Calculations with PET-MAD-S 1.6, run in UPET, supplied the formation energy and mean nearest-neighbour distance of the 10 crystals that contain tungsten collected in the table below. Unlike the other columns, the mean atomic mass needs no calculation of this kind, since it comes straight from the formula.

| crystal | formation energy (eV/atom) | mean atomic mass (u) | mean nearest-neighbour distance (Å) |
|---|---|---|---|
| RbKWCl6 (F-43m) | -1.581 | 57.9 | 2.6180 |
| Ta3W (Cmmm) | -0.030 | 181.7 | 2.7837 |
| Ti3W5 (Im-3m) | -0.047 | 132.9 | 2.7483 |
| TaWMo2N4 (Pmm2) | -0.593 | 76.6 | 2.1813 |
| ZrW9 (P-6m2) | 0.596 | 174.6 | 2.7685 |
| W5Si7Ge3 (Fmm2) | -0.158 | 88.9 | 2.6003 |
| TaWMo (Fmm2) | -0.056 | 153.6 | 2.7317 |
| Ti2WSi6 (C222) | -0.439 | 49.8 | 2.5300 |
| Ti2Ta4WC7 (Cm) | -0.733 | 77.7 | 2.1756 |
| NbW7 (P2/m) | -0.022 | 172.5 | 2.7425 |

The highest formation energy in the table belongs to ZrW9, at 0.596 eV/atom, while RbKWCl6 sits at the other end with -1.581 eV/atom. In most cases, the crystals with the higher formation energy are also the ones with the higher mean atomic mass. The comparison between Ti2WSi6 and Ti2Ta4WC7 breaks the pattern. The formation energy is -0.439 eV/atom for Ti2WSi6 and -0.733 eV/atom for Ti2Ta4WC7, but the mean atomic mass of Ti2WSi6, 49.8 u, is lower than the 77.7 u found for Ti2Ta4WC7.